# A survey of crystals with the Heusler structure by calculated elastic constant C44, lattice parameter a, elastic constant C12 and elastic constant C11

Calculations with MACE-MPA-0 in MACE 0.3.16 supply the elastic constant C44, lattice parameter a, elastic constant C12 and elastic constant C11 of the 13 crystals with the Heusler structure gathered in the following table.

\begin{tabular}{lrrrr}
\hline
crystal & C44 (GPa) & a (Å) & C12 (GPa) & C11 (GPa) \\
\hline
HfVMn2 & 49.9 & 6.028 & 118.19 & 313 \\
LiMg2Ga & 36.6 & 6.664 & 29.08 & 39 \\
Li2LaAl & 31.7 & 6.955 & 27.99 & 96 \\
LiGa2Ag & 28.5 & 6.460 & 53.11 & 54 \\
Zn2AuPd & 59.8 & 6.251 & 122.81 & 122 \\
FeNi2Rh & 104.2 & 5.835 & 220.47 & 156 \\
FePd2Rh & 95.3 & 6.204 & 203.11 & 124 \\
AuPd2Sn & 38.4 & 6.530 & 118.65 & 111 \\
TiNbAl2 & 46.9 & 6.472 & 159.35 & 11 \\
Zn2CuAu & 50.9 & 6.177 & 116.03 & 112 \\
FeNi2Si & 91.2 & 5.679 & 187.40 & 151 \\
TaAlFe2 & 133.6 & 5.914 & 179.67 & 398 \\
ZnNi2Ge & 58.0 & 5.826 & 144.29 & 147 \\
\hline
\end{tabular}

Broadly, the lattice parameter a and the elastic constant C11 move in opposite directions, with some exceptions. One exception is HfVMn2: its lattice parameter a is larger than that of ZnNi2Ge (6.028 Å against 5.826 Å), yet its elastic constant C11, 313 GPa, is higher than that of ZnNi2Ge, 147 GPa. Another counterexample involves Li2LaAl and TiNbAl2. The lattice parameter a of Li2LaAl is larger, at 6.955 Å against 6.472 Å for TiNbAl2, whereas its elastic constant C11, 96 GPa, is higher than that of TiNbAl2, 11 GPa. On average, the lattice parameter a is 6.693 Å for the 3 crystals that contain lithium, against 6.092 Å for the rest. Between FeNi2Si and Li2LaAl lies the full spread in lattice parameter a, from 5.679 Å to 6.955 Å.